Crystals of space group R3m that contain oxygen: calculated Young's modulus, formation energy and elastic constant C33

We calculated the Young's modulus, formation energy and elastic constant C33 of 8 crystals of space group R3m that contain oxygen with SevenNet-l3i5+D3(BJ) in SevenNet, and the table collects the results.

| crystal | Young's modulus (GPa) | formation energy (eV/atom) | C33 (GPa) |
|---|---|---|---|
| CSO | 7.9 | -0.5256 | 26.15 |
| ZrHfPb2O6 | 148.2 | -2.5590 | 186.80 |
| MgCd4O5 | 53.6 | -1.3087 | 177.20 |
| ZnInTlO4 | 96.1 | -1.2199 | 172.23 |
| AlInCdO4 | 96.6 | -1.9377 | 290.13 |
| ZnSnO3 | 97.7 | -1.4550 | 155.23 |
| Zn3AlGaO6 | 134.7 | -1.9042 | 296.84 |
| ScZn3GaO6 | 106.2 | -1.9396 | 250.27 |

Of all entries, ZrHfPb2O6 has the highest Young's modulus (148.2 GPa) and CSO has the lowest (7.9 GPa). Comparing any two crystals, the one with the higher formation energy usually has the lower Young's modulus. For ZnInTlO4 and MgCd4O5, the formation energy is -1.2199 eV/atom and -1.3087 eV/atom, and the Young's modulus is 96.1 GPa and 53.6 GPa. Here the crystal with the higher formation energy has the higher Young's modulus, against the tendency.